### Overview of elastic constant C13, density and elastic constant C11 in crystals of space group P-4m2 that contain silicon

For this table we calculated the elastic constant C13, density and elastic constant C11 of 12 crystals of space group P-4m2 that contain silicon, using PET-OMAD-S as implemented in UPET. The mean atomic mass column needs no calculation of its own, since the formula fixes it.

| crystal | C13 (GPa) | density (g/cm³) | C11 (GPa) | mean atomic mass (u) |
|---|---|---|---|---|
| GeSiC2 | 123 | 4.669 | 432 | 31 |
| Si3Ge | 59 | 3.162 | 154 | 39 |
| Sc2ZnCuSi4 | 60 | 4.519 | 181 | 41 |
| Zr2ZnCuSi4 | 78 | 5.734 | 230 | 53 |
| HfSiC2 | 121 | 7.408 | 336 | 58 |
| WSiC2 | 201 | 8.474 | 347 | 59 |
| Si5Sn3 | 49 | 4.125 | 112 | 62 |
| TaSi5Ge6 | 64 | 4.811 | 122 | 63 |
| HfSiGe2 | 75 | 6.090 | 78 | 88 |
| TaSiGe2 | 84 | 6.497 | 85 | 89 |
| SiSn3 | 37 | 5.204 | 80 | 96 |
| Ti2Pt2SiGe | 135 | 9.589 | 262 | 98 |

As a rule of thumb for this set, the higher the elastic constant C13, the higher the density, with some exceptions. An example that goes the other way: the elastic constant C13 of GeSiC2 (123 GPa) is higher than that of HfSiGe2 (75 GPa), and still GeSiC2 has a lower density, 4.669 g/cm³ compared with 6.090 g/cm³. If you sort by elastic constant C13, WSiC2 comes out on top with 201 GPa, while SiSn3 sits at the bottom with 37 GPa. If you split the table, the 3 crystals that contain carbon come to a mean elastic constant C13 of 148 GPa, compared with 71 GPa for the rest. With an elastic constant C13 of 123 GPa for GeSiC2 and 121 GPa for HfSiC2, the two are almost equal in elastic constant C13. Their density values, 4.669 g/cm³ and 7.408 g/cm³, are not.